Volume per atom and minimum direct gap in crystals that contain aluminium, calculated values

The table lists the volume per atom and minimum direct gap of 7 crystals that contain aluminium, calculated with PBEsol+D3 in SIESTA.

```json
[
  {"crystal": "AlGaIn2Sb4", "structure": "Pmm2", "volume per atom (Å³)": 31.535, "minimum direct gap (eV)": 0.18},
  {"crystal": "AlGaIn2As4", "structure": "Pm", "volume per atom (Å³)": 25.345, "minimum direct gap (eV)": 0.22},
  {"crystal": "AlGa3Sb4", "structure": "P-4m2", "volume per atom (Å³)": 28.740, "minimum direct gap (eV)": 0.38},
  {"crystal": "Al2Ga3Sb5", "structure": "R3m", "volume per atom (Å³)": 28.846, "minimum direct gap (eV)": 0.42},
  {"crystal": "Al2GaAs3", "structure": "P3m1", "volume per atom (Å³)": 22.784, "minimum direct gap (eV)": 1.24},
  {"crystal": "Al2CdSe4", "structure": "I-4", "volume per atom (Å³)": 24.918, "minimum direct gap (eV)": 2.14},
  {"crystal": "KAlO2", "structure": "Fd-3m", "volume per atom (Å³)": 16.044, "minimum direct gap (eV)": 2.97}
]
```

AlGaIn2Sb4 has the largest volume per atom in the table (31.535 Å³). The smallest belongs to KAlO2 (16.044 Å³). A larger minimum direct gap mostly goes with a smaller volume per atom. Al2Ga3Sb5 runs against this: its minimum direct gap is larger than that of AlGaIn2As4 (0.42 eV against 0.22 eV), yet its volume per atom is larger (28.846 Å³ against 25.345 Å³). For the 3 crystals that contain antimony, the mean volume per atom comes to 29.707 Å³. For the others it comes to 22.273 Å³.